This brief covers 19 point defects in crystals that contain arsenic. For each, it gives distance to the site's neighbours and change in volume per atom. The values come from SevenNet-0 calculations run in SevenNet 0.13.0.

```
crystal     crystal structure                                                                defect  mean distance to neighbours (Å)  change in volume (%)
AlGaAsP                  P3m1                                            Si-doped, cell of 32 atoms                            2.391                 -0.44
Ga3AlAs4                   Pm                                                              8.33% Zn                            2.492                  0.04
In4As3P                  Pmm2                      16.7% S, +3.6% biaxial strain in the (001) plane                            2.703                 -0.18
Al3As2P                  P3m1  Te-doped, +1.2% biaxial strain in the (0001) plane, cell of 24 atoms                            2.683                  1.41
SrAs2O6                 P-31m                                            Ge-doped, cell of 27 atoms                            1.919                 -0.23
AlAs              zinc blende                                             S-doped, cell of 32 atoms                            2.402                 -0.99
In3AsPN                  P3m1                                                              16.7% Sn                            2.788                  3.03
Mn2AlAs                  P2_1                                                                25% Si                            2.676                 -1.45
Al4SbAs3                 Amm2                                                                25% Ge                            2.461                 -1.29
K2AgAs                   Cmcm                                                              12.5% Sn                            2.716                  1.92
In4SbAs3                 Amm2                                                              8.33% Sn                            2.787                  1.04
RuAsP                  Pmn2_1                                            Co-doped, cell of 24 atoms                            2.286                 -1.71
Al3In5AsP7                 Cm                                                                20% Pb                            2.715                  2.90
TaNb3AsP3                  Cm                                            Ge-doped, cell of 24 atoms                            2.607                  0.94
Al2AsP                     Pm                                            Te-doped, cell of 24 atoms                            2.659                  1.46
In2AsP                    R3m                                            Sn-doped, cell of 28 atoms                            2.764                  1.73
SrCd2As2                P-3m1                                            Ba-doped, cell of 30 atoms                            3.291                  1.07
Al5SbAs4                  I-4                                            Si-doped, cell of 40 atoms                            2.448                 -1.06
Ba3AsN                  Pm-3m                                                                25% Te                            3.957                  0.03
```

For change in volume per atom, In3AsPN with 16.7% Sn leads with 3.03 %. Co-doped RuAsP comes last with -1.71 %. The trend is positive. A larger change in volume per atom usually comes with a larger distance to the site's neighbours. Al3In5AsP7 with 20% Pb and Ba3AsN with 25% Te form an exception. Al3In5AsP7 with 20% Pb has a larger change in volume per atom (2.90 % against 0.03 %). Its distance to the site's neighbours is smaller all the same (2.715 Å against 3.957 Å). Ge-doped SrAs2O6 and Mn2AlAs with 25% Si form another exception. Ge-doped SrAs2O6 has the larger change in volume per atom, at -0.23 % against -1.45 %. Yet its distance to the site's neighbours is smaller, at 1.919 Å against 2.676 Å. Of the crystals listed, 5 contain indium. On average, their change in volume per atom is 1.70 %. For the others it is -0.02 %.